The workflow computed phonon-limited electron mobility at 300 K and static permittivity for 14 crystals of two elements. It used PBEsol as the method and Quantum ESPRESSO as the program. The results are collected in the following table. Mobilities combine HSE06 bands (VASP) with GGA electron–phonon couplings (Quantum ESPRESSO).

| crystal | structure | electron mobility at 300 K (cm²/(V s)) | static relative permittivity |
|---|---|---|---|
| GaN | wurtzite | 1617 | 10 |
| SiGe | zinc blende | 881 | 15 |
| SiC | P3m1 | 736 | 11 |
| ZnS | zinc blende | 459 | 9 |
| ZnS | wurtzite | 459 | 9 |
| SnO2 | I4_1/amd | 310 | 10 |
| MgSe | zinc blende | 301 | 7 |
| MgSe | wurtzite | 281 | 7 |
| MgS | zinc blende | 212 | 7 |
| MgS | wurtzite | 190 | 7 |
| CsAu | CsCl type | 164 | 10 |
| Li2S | antifluorite | 131 | 7 |
| SiS2 | I-42d | 126 | 8 |
| MgO | wurtzite | 105 | 6 |

Sorting by static permittivity gives a rough picture of the phonon-limited electron mobility at 300 K. Crystals with a higher static permittivity mostly also have a higher phonon-limited electron mobility at 300 K. Compare CsAu with MgSe (zinc blende). The static permittivity is 10 for CsAu and 7 for MgSe (zinc blende), so it is higher for CsAu. The phonon-limited electron mobility at 300 K is 164 cm²/(V s) for CsAu and 301 cm²/(V s) for MgSe (zinc blende), which is lower for CsAu.